# Calculated outward shift of the neighbours and maximum shift of a host atom of gallium vacancies in crystals that contain arsenic

This table gives calculated outward shift of the neighbours and maximum shift of a host atom for 13 gallium vacancies in crystals that contain arsenic. The calculations used r2SCAN and were run in VASP.

```
crystal       crystal structure                                                defect  mean outward shift of neighbours (Å)  max. shift of a host atom (Å)
GaInAs2                     R3m                          Ga vacancy, cell of 27 atoms                                  -0.6                          2.215
Ga5As3N2                   Imm2           Ga vacancy (next to 4 As), cell of 29 atoms                                  -0.3                          0.411
AlGa3Sb2As2                Pmm2            Ga vacancy (site 2 of 4), cell of 31 atoms                                  -0.3                          0.426
Al2Ga3Sb3As2                R3m  Ga vacancy (next to 1 As and 3 Sb), cell of 29 atoms                                  -0.3                          0.359
Ga5As4P                     R3m            Ga vacancy (site 2 of 5), cell of 29 atoms                                  -0.2                          0.238
Al3GaSbAs3                  R3m                          Ga vacancy, cell of 31 atoms                                  -0.2                          0.613
GaInAsP                      Pm            Ga vacancy (site 2 of 3), cell of 23 atoms                                  -0.2                          0.255
GaAlAs2                    P3m1            Ga vacancy (site 1 of 3), cell of 35 atoms                                  -0.2                          0.216
AlGa2As3                   P3m1            Ga vacancy (site 1 of 4), cell of 35 atoms                                  -0.2                          0.209
Al2Ga6AsP7                 P3m1            Ga vacancy (site 5 of 6), cell of 47 atoms                                  -0.2                          0.314
Al2Ga2SbAs2P               Fmm2                          Ga vacancy, cell of 31 atoms                                  -0.2                          0.482
Ga2In3As2P3                 R3m   Ga vacancy (next to 3 As and 1 P), cell of 29 atoms                                  -0.1                          0.148
Ga2AsP                    P-4m2            Ga vacancy (next to 4 P), cell of 31 atoms                                  -0.1                          0.079
```

Among these crystals, the Ga vacancy in GaInAs2 shows the largest maximum shift of a host atom (2.215 Å), while the Ga vacancy in Ga2AsP shows the smallest (0.079 Å). As a rule, though with some exceptions, the maximum shift of a host atom is smaller for crystals whose outward shift of the neighbours is larger. Compared with the Ga vacancy in Al2Ga3Sb3As2, the Ga vacancy in Al3GaSbAs3 has a larger outward shift of the neighbours (-0.2 Å versus -0.3 Å) but a larger maximum shift of a host atom (0.613 Å versus 0.359 Å), contrary to the general pattern. The comparison of the Ga vacancy in Al2Ga2SbAs2P with the Ga vacancy in Ga5As3N2 also runs against the tendency. With an outward shift of the neighbours of -0.2 Å, compared with -0.3 Å for the Ga vacancy in Ga5As3N2, the Ga vacancy in Al2Ga2SbAs2P has the larger outward shift of the neighbours of the two, but its maximum shift of a host atom is larger: 0.482 Å against 0.411 Å. A mean maximum shift of a host atom of 0.873 Å is found for the 3 crystals that contain indium, against 0.335 Å for all others in the table.